Calculated volume per atom and density of crystals that contain silicon

The values in the table are not measured but calculated: volume per atom and density for 7 crystals that contain silicon, obtained with PET-OMat-S in UPET 0.3.1.

| crystal | structure | volume per atom (Å³) | density (g/cm³) |
|---|---|---|---|
| HfMnSi2 | Pmn2_1 | 14.359 | 8.37 |
| RuSi | NiAs type | 14.331 | 7.48 |
| SiSn3O8 | Pmmm | 11.500 | 6.16 |
| Si4GeC3 | Pmm2 | 12.566 | 3.65 |
| TiSi2C3 | P3m1 | 11.431 | 3.39 |
| HfSiO4 | P-6m2 | 23.310 | 3.21 |
| Na2SiO3 | Cmc2_1 | 13.295 | 2.54 |

The volume per atom does not follow the density in any clear way for these crystals. We use the relation density = mean atomic mass / volume per atom. For a mass in u and a volume in Å³, the result times 1.6605 is the density in g/cm³. Looking down the density column, the largest value belongs to HfMnSi2 (8.37 g/cm³) and the smallest to Na2SiO3 (2.54 g/cm³).